Here we look at 6 crystals that contain selenium. Their band gap, density of states near the Fermi level and formation energy were calculated in Quantum ESPRESSO with PBEsol, and the table below shows the results. Only the mean atomic mass stands apart here, as it is obtained from the formula and not from the calculations.

| crystal | structure | band gap (eV) | mean atomic mass (u) | DOS within 0.2 eV of the Fermi level (states/eV per atom) | formation energy (eV/atom) |
|---|---|---|---|---|---|
| Sr2ZrTiSe6 | P4/mmm | 0.000 | 79 | 0.264 | −1.362 |
| CdPbSe2 | P4/mmm | 0.000 | 119 | 0.164 | −0.452 |
| SnPbSeO2 | P4/mmm | 0.000 | 87 | 0.082 | −0.829 |
| HgSe | rock salt | 0.000 | 140 | 0.514 | −0.105 |
| LiBiSe3 | R-3c | 0.000 | 91 | 0.510 | −0.235 |
| InAuTeSe | R3m | 0.000 | 130 | 0.140 | −0.162 |

Crystals with a higher mean atomic mass tend to have a higher formation energy as well. Not every pair follows the trend. Compare CdPbSe2 and LiBiSe3: the mean atomic mass is 119 u for CdPbSe2 and 91 u for LiBiSe3, while the formation energy is −0.452 eV/atom and −0.235 eV/atom, so here the formation energy is lower for the crystal whose mean atomic mass is higher.

As is usual for PBEsol, the calculated band gaps tend to be smaller than the measured ones.